Using ABINIT, the band gaps of 10 crystals of space group P1 were calculated with PBEsol. The results are tabulated below. No calculation is involved in the mean atomic mass, which is fixed by the formula.

| crystal | band gap (eV) | mean atomic mass (u) |
|---|---|---|
| SiO2 | 5.763 | 20 |
| Al3GaB2N6 | 4.413 | 21 |
| ScAl6GaN8 | 3.597 | 24 |
| Y2TaNbO8 | 2.745 | 48 |
| Al4GaAs2P3 | 1.376 | 42 |
| MgAg2SiS4 | 1.247 | 50 |
| AlGa6InAs2P6 | 1.210 | 56 |
| YSc2InN4 | 0.715 | 44 |
| AlBP2 | 0.641 | 25 |
| Ga4SbAs2P | 0.271 | 73 |

The largest band gap in the table is found for SiO2 (5.763 eV), the smallest for Ga4SbAs2P (0.271 eV). Crystals with a higher mean atomic mass mostly have a smaller band gap. An exception is seen for Y2TaNbO8 and AlBP2: Y2TaNbO8 has the higher mean atomic mass of the two (48 u against 25 u), yet its band gap is larger (2.745 eV against 0.641 eV). The mean band gap is 0.874 eV for the 4 crystals that contain phosphorus and 3.080 eV for all others.